The table gives volume per atom and maximum atomic spin moment for 14 crystals of space group Imma, calculated with PBE+U in VASP 6.6.1.

| crystal | volume per atom (Å³) | max. spin moment of an atom (μB) |
|---|---|---|
| VMnAlO4 | 10.93 | 4.57 |
| K2MnAlF7 | 14.86 | 4.68 |
| AlCoHgO4 | 11.12 | 0.00 |
| Gd2InSbO7 | 13.59 | 6.84 |
| AlFeNiO4 | 10.36 | 4.29 |
| ScCrAgO4 | 12.44 | 2.77 |
| VAlNiO4 | 10.42 | 1.87 |
| Y2CrSbO7 | 12.40 | 2.96 |
| K2MnNiF7 | 14.92 | 3.81 |
| K2VNiF7 | 15.05 | 1.91 |
| NaNiHg2F7 | 14.98 | 1.85 |
| Li2MnSnO4 | 10.81 | 4.59 |
| ZnGaFeO4 | 10.98 | 4.30 |
| CsCo2F5 | 17.09 | 2.79 |

CsCo2F5 has the largest volume per atom in the table, at 17.09 Å³, and AlFeNiO4 the smallest, at 10.36 Å³. The volume per atom and the maximum atomic spin moment show no obvious connection here. For K2MnAlF7 and K2VNiF7 the volume per atom is nearly equal, 14.86 Å³ against 15.05 Å³, whilst the maximum atomic spin moment is 4.68 μB against 1.91 μB. The 5 crystals that contain fluorine have a mean volume per atom of 15.38 Å³. The others average 11.45 Å³.